### Poisson's ratio, mean nearest-neighbour distance and shear modulus of crystals of space group R3

The table lists the Poisson's ratio, mean nearest-neighbour distance and shear modulus of 9 crystals of space group R3. All values were calculated with PET-OMat-S in UPET.

```json
[
  {"crystal": "Ag6WSiO8", "Poisson's ratio": 0.39, "mean nearest-neighbour distance (Å)": 1.911, "shear modulus (GPa)": 11},
  {"crystal": "ScAl3Ga4S12", "Poisson's ratio": 0.33, "mean nearest-neighbour distance (Å)": 2.409, "shear modulus (GPa)": 32},
  {"crystal": "Zr3Sn3N8", "Poisson's ratio": 0.37, "mean nearest-neighbour distance (Å)": 2.071, "shear modulus (GPa)": 33},
  {"crystal": "V2IrRuO6", "Poisson's ratio": 0.41, "mean nearest-neighbour distance (Å)": 2.038, "shear modulus (GPa)": 41},
  {"crystal": "Al3GaS6", "Poisson's ratio": 0.29, "mean nearest-neighbour distance (Å)": 2.400, "shear modulus (GPa)": 44},
  {"crystal": "TiFe2RuO6", "Poisson's ratio": 0.35, "mean nearest-neighbour distance (Å)": 1.974, "shear modulus (GPa)": 64},
  {"crystal": "Al4CoPt3", "Poisson's ratio": 0.31, "mean nearest-neighbour distance (Å)": 2.507, "shear modulus (GPa)": 75},
  {"crystal": "Al7In2Ni6", "Poisson's ratio": 0.25, "mean nearest-neighbour distance (Å)": 2.456, "shear modulus (GPa)": 75},
  {"crystal": "AlNi2SbO6", "Poisson's ratio": 0.26, "mean nearest-neighbour distance (Å)": 1.963, "shear modulus (GPa)": 105}
]
```

Compare the Poisson's ratio with the shear modulus. Where the Poisson's ratio is higher, the shear modulus tends to be lower. Compare V2IrRuO6 with ScAl3Ga4S12. V2IrRuO6 has a Poisson's ratio of 0.41, ScAl3Ga4S12 one of 0.33. Still, V2IrRuO6 has a higher shear modulus, with 41 GPa against 32 GPa.